This table covers 15 crystals that contain sulfur. Their mean nearest-neighbour distance and transverse speed of sound come from PET-MAD-S 1.6 calculations run in UPET.

| crystal | mean nearest-neighbour distance (Å) | transverse speed of sound (km/s) |
|---|---|---|
| AlGaS3 (Cc) | 2.23 | 2.94 |
| BeAg2SnS4 (I-42m) | 2.28 | 2.24 |
| LiAgGeS3 (P2_1) | 2.29 | 2.04 |
| Cu3SbS4 (P1) | 2.29 | 1.86 |
| GaCuSeS (Pmm2) | 2.32 | 2.52 |
| Zn4CdSe2S3 (R3m) | 2.39 | 2.37 |
| Mg2ZnCdS4 (Cm) | 2.41 | 2.55 |
| MoGeS4 (Imma) | 2.41 | 2.91 |
| Zn2CdHg2S5 (Imm2) | 2.42 | 1.86 |
| Zn6Se5S (P3m1) | 2.42 | 2.41 |
| MgCd4S5 (I-4) | 2.50 | 1.94 |
| Zr2TiSnS8 (C2/m) | 2.50 | 2.76 |
| Zr4SeS7 (R3m) | 2.58 | 2.73 |
| CaAg2S2 (P-3m1) | 2.68 | 2.06 |
| SnS (rock salt) | 2.91 | 2.35 |

Sorting by the transverse speed of sound leaves the mean nearest-neighbour distance without a clear pattern. SnS has the largest mean nearest-neighbour distance, 2.91 Å, while AlGaS3 has the smallest, 2.23 Å.

Not all of these crystals are necessarily makeable, and calculations like these cannot tell. Some exist only on paper.